## Calculated lattice parameter a and density of crystals of space group C2/m

Listed here are the lattice parameter a and density of 6 crystals of space group C2/m. Each value was computed with rVV10 in Quantum ESPRESSO.

\begin{tabular}{lrr}
\hline
crystal & a (Å) & density (g/cm³) \\
\hline
Nb2O5 & 13.062 & 4.38 \\
Hg3Sb2S2Cl8 & 13.129 & 4.88 \\
Hg3Bi2S2Cl8 & 13.208 & 5.54 \\
GeP & 15.494 & 3.90 \\
SiP & 15.712 & 2.34 \\
PbP & 16.293 & 7.12 \\
\hline
\end{tabular}

No clear link between lattice parameter a and density appears in these data. The 3 crystals that contain phosphorus have a mean lattice parameter a of 15.833 Å. The rest average 13.133 Å. The lattice parameter a is largest for PbP (16.293 Å) and smallest for Nb2O5 (13.062 Å).